# Volume per atom and maximum zone-centre phonon frequency without LO shift of crystals that contain hafnium

Listed below are volume per atom and maximum zone-centre phonon frequency without LO shift for 9 crystals that contain hafnium. None of the values is measured, since all come from SevenNet-l3i5 calculations in SevenNet 0.13.0. Whether every crystal listed here can be synthesised is not settled by such calculations. Some are known only from theory.

```
crystal              volume per atom (Å³)  max. phonon at Γ, no LO shift (cm⁻¹)
HfSiGe2O8 (P2)                      9.728                                   792
HfTi2Pb3O9 (P4/mmm)                13.194                                   702
HfTaC2 (P-3m1)                     12.539                                   653
HfSnO4 (P-4m2)                     11.685                                   661
HfNbC2 (P-6m2)                     11.949                                   741
Hf2Au (I4/mmm)                     20.638                                   147
ZrHf3Se8 (P-42m)                   23.980                                   222
BaHfFe2O6 (P4/mmm)                 11.997                                   810
HfTiN (Pmn2_1)                     13.925                                   476
```

In most cases, a higher maximum zone-centre phonon frequency without LO shift goes with a smaller volume per atom. One exception concerns BaHfFe2O6 and HfSnO4. Of the two, BaHfFe2O6 has the higher maximum zone-centre phonon frequency without LO shift, at 810 cm⁻¹ compared with 661 cm⁻¹. Its volume per atom of 11.997 Å³ is nevertheless larger than the 11.685 Å³ found for HfSnO4.

The mean volume per atom is 11.651 Å³ over the 4 crystals that contain oxygen. Over all other crystals it is 16.606 Å³. Of the crystals listed, ZrHf3Se8 has the largest volume per atom, at 23.980 Å³. The smallest volume per atom belongs to HfSiGe2O8, at 9.728 Å³.